# Calculated density and volume per atom for crystals of space group I4mm

We calculate the density and volume per atom of 12 crystals of space group I4mm with PBEsol in VASP and collect the values in the table below. The formula alone fixes the mean atomic mass, so it is not a calculated result.

| crystal | density (g/cm³) | volume per atom (Å³) | mean atomic mass (u) |
|---|---|---|---|
| Al3CuRu | 6.0 | 13.5 | 49.1 |
| HfZn3SnO7 | 6.6 | 12.7 | 50.4 |
| SrEuVO4 | 6.6 | 12.7 | 50.6 |
| CeCu2SiGe | 7.5 | 16.3 | 73.6 |
| KCeIrO4 | 7.8 | 13.3 | 62.2 |
| GaNiSn | 8.0 | 17.0 | 82.4 |
| TiCu2AgMo | 8.9 | 14.1 | 75.8 |
| TaNb3Ge4Sb2As2 | 8.9 | 17.7 | 95.3 |
| NbW3Si7Ge | 9.2 | 13.8 | 76.1 |
| Fe2Ni2Ru | 9.7 | 11.3 | 66.0 |
| LuVHg | 11.6 | 20.4 | 142.2 |
| Fe2CoPt2 | 14.6 | 12.7 | 112.2 |

The density ranges from 6.0 g/cm³ for Al3CuRu to 14.6 g/cm³ for Fe2CoPt2. A higher mean atomic mass tends to go with a higher density. Compare GaNiSn with Fe2Ni2Ru: GaNiSn has the higher mean atomic mass (82.4 u versus 66.0 u) but the lower density (8.0 g/cm³ versus 9.7 g/cm³). Why is GaNiSn less dense despite its heavier atoms? Each atom of GaNiSn occupies 17.0 Å³, while an atom of Fe2Ni2Ru occupies 11.3 Å³, and this larger volume outweighs the higher mass. The 3 crystals that contain oxygen have a mean density of 7.0 g/cm³, the others one of 9.4 g/cm³. Such calculations leave open whether all these crystals can be made, and several of them exist only as calculated structures.